Summary of density of states near the Fermi level, formation energy, volume per atom and density across crystals of space group P3m1

I've put the density of states near the Fermi level, formation energy, volume per atom and density of 6 crystals of space group P3m1 into the table below. The figures come from rev-vdW-DF2 calculations run in CP2K 2026.2.

```
crystal     DOS within 0.2 eV of the Fermi level (states/eV per atom)  formation energy (eV/atom)  volume per atom (Å³)  density (g/cm³)
Hf2TeSe2S                                                       0.162                      −1.364                25.411             7.35
HfTaSnS6                                                        0.271                      −1.132                21.445             5.77
HfWSe4                                                          0.312                      −0.761                23.203             8.09
TaMoTe2Se2                                                      0.534                      −0.461                24.142             7.91
ReMoTe2Se2                                                      0.635                      −0.125                23.081             8.34
InBSbN                                                          0.146                       0.142                17.942             6.05
```

- ReMoTe2Se2 has the highest density of states near the Fermi level in the table, at 0.635 states/eV per atom, and InBSbN the lowest, at 0.146 states/eV per atom.
- On the whole, crystals with a higher density also have a higher density of states near the Fermi level, though not without exceptions.
- Hf2TeSe2S goes against this: its density is higher than that of HfTaSnS6 (7.35 g/cm³ against 5.77 g/cm³), yet its density of states near the Fermi level is lower (0.162 states/eV per atom against 0.271 states/eV per atom).
- If you take the 3 crystals that contain tellurium, their mean density of states near the Fermi level comes to 0.444 states/eV per atom, against 0.243 states/eV per atom for the remainder.